# Data for crystals with the wurtzite structure: density and basal-plane lattice thermal conductivity at 300 K

The following table contains calculated values of the density and basal-plane lattice thermal conductivity at 300 K for 9 crystals with the wurtzite structure. The calculations were carried out in UPET with PET-MAD-S 1.6+D3(BJ).

| crystal | density (g/cm³) | basal-plane lattice thermal conductivity at 300 K (W/(m K)) |
|---|---|---|
| MgTe | 3.80 | 12 |
| ZnTe | 5.73 | 27 |
| BP | 3.00 | 462 |
| AlP | 2.37 | 122 |
| CdS | 4.80 | 11 |
| SiSn | 4.51 | 58 |
| SiC | 3.24 | 531 |
| InP | 4.77 | 66 |
| GaP | 4.19 | 110 |

In this set, the basal-plane lattice thermal conductivity at 300 K is highest for SiC and lowest for CdS, with values of 531 W/(m K) and 11 W/(m K). A higher basal-plane lattice thermal conductivity at 300 K tends to go with a lower density in this table.

An exception is found in InP and MgTe: InP has the higher basal-plane lattice thermal conductivity at 300 K of the two (66 W/(m K) against 12 W/(m K)), yet its density is higher than that of MgTe (4.77 g/cm³ against 3.80 g/cm³). Another deviation is observed for SiC relative to AlP. The basal-plane lattice thermal conductivity at 300 K of SiC is higher (531 W/(m K) versus 122 W/(m K)), whereas the density of SiC, at 3.24 g/cm³, is higher than that of AlP, at 2.37 g/cm³. Along BP 462 W/(m K), AlP 122 W/(m K), GaP 110 W/(m K), InP 66 W/(m K), where only one element moves down its group, each step is accompanied by a fall in the basal-plane lattice thermal conductivity at 300 K.